This table records the net spin moment per atom and mean nearest-neighbour distance calculated for 6 crystals of space group P4_2/mnm. VASP 6.6.1 was used with PBE throughout.

```
crystal,net moment per atom (μB),mean nearest-neighbour distance (Å)
CoF2,0.0,2.027
MoO2,0.7,2.013
Ta2FeO6,0.4,2.007
CrF2,0.0,1.979
NiO,0.9,1.920
MnO2,1.0,1.892
```

Crystals with a larger mean nearest-neighbour distance mostly had a smaller net spin moment per atom. The tendency did not hold for MoO2 and CrF2. MoO2 had a mean nearest-neighbour distance of 2.013 Å and a net spin moment per atom of 0.7 μB, while CrF2 had 1.979 Å and 0.0 μB, so the larger mean nearest-neighbour distance came with the larger net spin moment per atom.